Table of formation energy, mean nearest-neighbour distance and band gap, crystals that contain oxygen

For 10 crystals that contain oxygen, formation energy, mean nearest-neighbour distance and band gap were calculated with PBE, using VASP. The results are tabulated below.

```
crystal                    formation energy (eV/atom)  mean nearest-neighbour distance (Å)  band gap (eV)
NbPO5 (P4/nmm)                                 -2.511                                 1.60           3.26
Li4NbBi2SbO12 (Imm2)                           -1.483                                 1.94           0.49
Na6SiO (P-6m2)                                 -0.191                                 2.70           0.00
SrLaCuTeO6 (F-43m)                             -1.914                                 2.16           0.00
NdFeO3 (cubic perovskite)                      -2.269                                 2.07           0.00
CdCoO2 (R3m)                                   -0.765                                 2.02           0.00
Pb2As2O7 (Fd-3m)                               -1.004                                 2.05           0.00
SrCoTeO2 (P4/mmm)                              -0.649                                 2.37           0.00
TiV2WO8 (C2/m)                                 -2.430                                 1.96           0.00
HfTi2WO8 (P-4m2)                               -2.822                                 1.98           0.00
```

- Formation energy ranges from -2.822 eV/atom for HfTi2WO8 to -0.191 eV/atom for Na6SiO.
- The table shows a tendency for formation energy to follow mean nearest-neighbour distance. Crystals with a larger mean nearest-neighbour distance mostly have a higher formation energy.
- Compare SrLaCuTeO6 and CdCoO2: mean nearest-neighbour distance is 2.16 Å and 2.02 Å, formation energy is -1.914 eV/atom and -0.765 eV/atom. So SrLaCuTeO6 has the larger mean nearest-neighbour distance but the lower formation energy.
- Likewise, NdFeO3 does not follow the tendency when set against Li4NbBi2SbO12. Its mean nearest-neighbour distance is larger (2.07 Å compared with 1.94 Å), and still its formation energy is lower (-2.269 eV/atom compared with -1.483 eV/atom).
- Similar mean nearest-neighbour distance does not mean similar formation energy. NdFeO3: 2.07 Å, -2.269 eV/atom. Pb2As2O7: 2.05 Å, -1.004 eV/atom.